For 13 sheets that contain silicon I calculated the density of states near the Fermi level and mean nearest-neighbour distance with rev-vdW-DF2, using VASP. The results are in the table.

| crystal | form | DOS within 0.2 eV of the Fermi level (states/eV per atom) | mean nearest-neighbour distance (Å) |
|---|---|---|---|
| Si4SnPbC4 | 2 layers | 0.165 | 2.0291 |
| Si4Ge2SnC3 | single layer | 0.180 | 2.0363 |
| Si2Pb3C3 | 2 layers | 0.201 | 2.0502 |
| ZnSiS3 | single layer | 0.226 | 2.3112 |
| Si3SnPbC3 | 2 layers | 0.230 | 2.0631 |
| Si2SnC3 | 2 layers | 0.235 | 1.8370 |
| SiSnPbC | 2 layers | 0.274 | 2.2122 |
| CdSiS3 | single layer | 0.326 | 2.4307 |
| MgSiS3 | single layer | 0.331 | 2.3757 |
| CdSiTe2Se | 2 layers | 0.390 | 2.7794 |
| ZnSiTe3 | 2 layers | 0.426 | 2.7316 |
| MnSiS3 | single layer | 0.448 | 2.3213 |
| CaSiTe3 | 2 layers | 0.684 | 2.9075 |

There was a general tendency for a larger mean nearest-neighbour distance to go with a higher density of states near the Fermi level. One exception was Si2Pb3C3: its mean nearest-neighbour distance was larger than that of Si2SnC3 (2.0502 Å against 1.8370 Å), yet its density of states near the Fermi level was lower (0.201 states/eV per atom against 0.235 states/eV per atom). Of all the crystals in the table, CaSiTe3 came out with the largest mean nearest-neighbour distance, 2.9075 Å, while Si2SnC3 came out with the smallest mean nearest-neighbour distance, 1.8370 Å.